Here we look at 8 crystals that contain fluorine. For each one, the table gives the maximum atomic spin moment and band gap as calculated with HSE06 using the unnamed plane-wave code. Before these calculations, the crystal structures had been relaxed with PBEsol.

```
crystal        structure  max. spin moment of an atom (μB)  band gap (eV)
Cr2F5               C2/c                             3.044           2.45
VAsF                Cmmm                             1.921           0.00
SmCoBiF           P4/nmm                             5.695           0.00
Na4AlGaNi2F14       C2/m                             1.756           5.95
TiF2            fluorite                             1.472           2.78
SmCoAsF           P4/nmm                             5.614           0.00
Na2GaNiF7           Imma                             1.754           5.66
CoF2              rutile                             2.630           4.95
```

A quick scan shows that the maximum atomic spin moment ranges from 1.472 μB for TiF2 up to 5.695 μB for SmCoBiF. Next, compare band gap and maximum atomic spin moment. In this table, a larger band gap usually goes along with a smaller maximum atomic spin moment. Exceptions do occur, such as Cr2F5 compared with VAsF. With 2.45 eV against 0.00 eV, Cr2F5 has the larger band gap, but its maximum atomic spin moment (3.044 μB) is larger than that of VAsF (1.921 μB). Likewise, comparing Na4AlGaNi2F14 and TiF2 shows that the tendency does not always hold. The band gap is larger for Na4AlGaNi2F14 (5.95 eV) than for TiF2 (2.78 eV), but the maximum atomic spin moment is larger for Na4AlGaNi2F14 (1.756 μB) than for TiF2 (1.472 μB).